This file covers 19 crystals that contain tin. Their band gaps are results of calculations with HSE06@PBE in GPAW, not measured values. The geometries used here were obtained from an earlier relaxation with r2SCAN. The mean atomic mass is not a calculated result. It follows directly from the chemical formula.

\begin{tabular}{lrrr}
\hline
crystal & structure & mean atomic mass (u) & band gap (eV) \\
\hline
BaSrHfSnO6 & P4/n & 62 & 5.90 \\
Hf3SnO8 & P-1 & 65 & 5.69 \\
SnSiO4 & I-4 & 35 & 5.13 \\
SnSe2O6 & Pa-3 & 41 & 4.70 \\
SrHfSnPbO6 & Pmmm & 69 & 4.63 \\
SrHf2SnO6 & Amm2 & 66 & 4.50 \\
MgSnO3 & R-3 & 38 & 4.48 \\
WSnO5 & I4mm & 55 & 4.02 \\
NaLaSn2O6 & Imm2 & 50 & 3.73 \\
ZrSnPb2O6 & Fm-3m & 72 & 3.67 \\
HfSnPb2O6 & P4mm & 81 & 3.54 \\
Al2Sn2O7 & C2/m & 37 & 3.47 \\
Ba4SnPbO8 & Cmmm & 72 & 3.21 \\
NbAlSn2O6 & Amm2 & 45 & 2.83 \\
SnPbO3 & Amm2 & 75 & 2.49 \\
SnC & P3m1 & 65 & 1.56 \\
Si14GeSn & P-42m & 37 & 0.87 \\
Si4Ge5Sn & Cm & 59 & 0.87 \\
SnTe & P6\_3/mmc & 123 & 0.69 \\
\hline
\end{tabular}

Values of the band gap lie between 0.69 eV, for SnTe, and 5.90 eV, for BaSrHfSnO6. Within the present data, the band gap gives little indication of the mean atomic mass. Averaged over the 15 crystals that contain oxygen, the band gap is 4.13 eV, while the remaining crystals average 1.00 eV.